Calculated electron affinity, minimum direct gap and ionisation energy for films that contain arsenic

The table below lists the electron affinity, minimum direct gap and ionisation energy of 9 films that contain arsenic, all calculated with r2SCAN in the unnamed plane-wave code. The geometries used here come from an earlier relaxation with PBEsol.

\begin{tabular}{lrrrrr}
\hline
crystal & crystal structure & film & electron affinity (eV) & minimum direct gap (eV) & ionisation energy (eV) \\
\hline
In2AsN(11-20) & R3m & 7.7 Å & 4.5 & 0.562 & 5.0 \\
In5As3N2(11-20) & R3m & 4.0 Å & 3.8 & 1.713 & 5.5 \\
Al3SbAsP(010) & Cm & 8.2 Å & 4.2 & 1.539 & 5.6 \\
Al5As2P3(100) & Imm2 & 5.9 Å & 5.1 & 0.794 & 5.7 \\
Ga3Sb2As(110) & Cmc2\_1 & 12.4 Å & 3.8 & 1.274 & 4.9 \\
MgSnAs2(11-20) & R3m & 8.6 Å & 4.5 & 0.844 & 5.4 \\
In2AsP(11-20) & R3m & 4.2 Å & 3.5 & 2.044 & 5.4 \\
Ga3SbAsP(11-20) & P3m1 & 4.1 Å & 3.7 & 1.931 & 5.4 \\
Ga3AlAs4(11-20) & R3m & 4.0 Å & 3.6 & 2.131 & 5.6 \\
\hline
\end{tabular}

Crystals with a larger minimum direct gap mostly show a smaller electron affinity, with some exceptions. Comparing Al3SbAsP(010) and Ga3Sb2As(110) shows an exception. The minimum direct gap is larger for Al3SbAsP(010) (1.539 eV) than for Ga3Sb2As(110) (1.274 eV). The electron affinity, however, is larger for Al3SbAsP(010) (4.2 eV) than for Ga3Sb2As(110) (3.8 eV).

Averaged over the 3 entries that contain gallium, the minimum direct gap comes to 1.779 eV, against 1.249 eV for the remaining crystals. Ga3AlAs4(11-20) has the largest minimum direct gap in the table, at 2.131 eV, while In2AsN(11-20) has the smallest minimum direct gap, at 0.562 eV.